Each row below is one of 13 crystals of the CdI2 type, with its lattice parameter a, shear modulus and elastic constant C11 as calculated by UPET using PET-OMat-S.

| crystal | a (Å) | shear modulus (GPa) | C11 (GPa) |
|---|---|---|---|
| TaRe2 | 4.451 | 120.3 | 457.16 |
| Ni2Rh | 2.601 | 107.2 | 377.25 |
| Cu2Ir | 2.654 | 82.9 | 371.06 |
| Co2Cu | 2.502 | 77.7 | 313.98 |
| Al2Co | 2.786 | 51.2 | 179.90 |
| VCo2 | 2.534 | 30.8 | 248.73 |
| Nb2Ge | 3.326 | 29.8 | 216.35 |
| LiCu2 | 2.574 | 28.3 | 150.30 |
| PdTe2 | 4.117 | 27.3 | 108.86 |
| Ag2O | 3.187 | 27.1 | 115.53 |
| LiAg2 | 2.921 | 18.8 | 98.00 |
| LiAu2 | 2.882 | 17.3 | 140.20 |
| Ag2Cl | 3.391 | 9.6 | 56.96 |

Of all entries, Ag2Cl has the lowest shear modulus and TaRe2 the highest, at 9.6 GPa and 120.3 GPa respectively. There is a general trend in the table for the shear modulus to be higher where the elastic constant C11 is higher.

One exception is LiAu2. Its elastic constant C11 is higher than that of PdTe2 (140.20 GPa against 108.86 GPa), yet its shear modulus is lower (17.3 GPa against 27.3 GPa). In the series LiCu2 28.3 GPa, LiAg2 18.8 GPa, LiAu2 17.3 GPa, only one element changes, moving down its group, and the shear modulus falls at each step. If you split the table, the 3 crystals that contain silver come to a mean shear modulus of 18.5 GPa, compared with 57.3 GPa for the rest.